# Band gaps of crystals of three elements

What follows is a table of band gaps for 15 crystals of three elements, computed with evGW0@r2SCAN in VASP 6.6.1. The crystal structures themselves had been relaxed beforehand with a different method, r2SCAN. Unlike the other columns, the mean atomic mass is simply worked out from the formula and is not a computed result.

```
crystal,mean atomic mass (u),band gap (eV)
MgZn3Se4 (P3m1),67.04,3.0
Zn5CdTe6 (P31m),100.41,2.5
ZrHf3O8 (Amm2),62.89,6.4
MgCN2 (R-3m),16.08,6.7
La3NbO7 (Cmcm),56.51,4.9
WTeO6 (R-3),50.93,3.8
AgGaS2 (R-3m),60.43,1.8
InAgS2 (I-42d),71.70,1.5
MgAl2Se4 (I-42m),56.31,3.8
MgIn2Se4 (I-42m),81.40,2.3
In3AsP2 (I-4m2),80.22,0.9
MgGa2Se4 (I-42m),68.52,2.7
Ag3AsSe4 (Pmn2_1),89.30,0.8
HfRuTe (half-Heusler),135.72,0.5
ScIn3C3 (P6_3/mmc),60.78,0.9
```

The mean atomic mass and the band gap mostly move in opposite directions here, with a higher mean atomic mass usually meaning a smaller band gap. Compare Zn5CdTe6 with ScIn3C3: the mean atomic mass is 100.41 u for Zn5CdTe6 and 60.78 u for ScIn3C3, so Zn5CdTe6 has the higher mean atomic mass. Even so, its band gap of 2.5 eV is larger than the 0.9 eV of ScIn3C3. The 3 crystals that contain oxygen have a mean band gap of 5.0 eV, the others one of 2.3 eV.